This table contains 13 crystals of two elements. Their lattice thermal conductivity at 300 K and formation energy were not taken from experiment but calculated with PBEsol in VASP.

```
crystal    structure  lattice thermal conductivity at 300 K (W/(m K))  formation energy (eV/atom)
ZrO2        I4_1/amd                                            11.47                      -3.518
CaS        rock salt                                            27.09                      -2.207
GeO2        I4_1/amd                                            31.29                      -1.716
NaS         P6_3/mmc                                             1.63                      -0.842
CdO2            Pa-3                                             8.67                      -0.597
AlP         P4_2/mnm                                            37.53                      -0.504
OsSi           P2_13                                            15.31                      -0.414
CoAs2         P2_1/c                                            26.87                      -0.392
OsAs2           Pnnm                                            31.05                      -0.245
HgTe     zinc blende                                             2.26                      -0.145
AlSb        P4_2/mnm                                            12.17                      -0.038
OsSb2           Pnnm                                            24.89                      -0.037
Si7Ge             R3                                             9.07                       0.125
```

When the crystals are ordered by formation energy, the values of the lattice thermal conductivity at 300 K show no clear trend. Of all entries, AlP has the highest lattice thermal conductivity at 300 K, at 37.53 W/(m K), and NaS the lowest, at 1.63 W/(m K).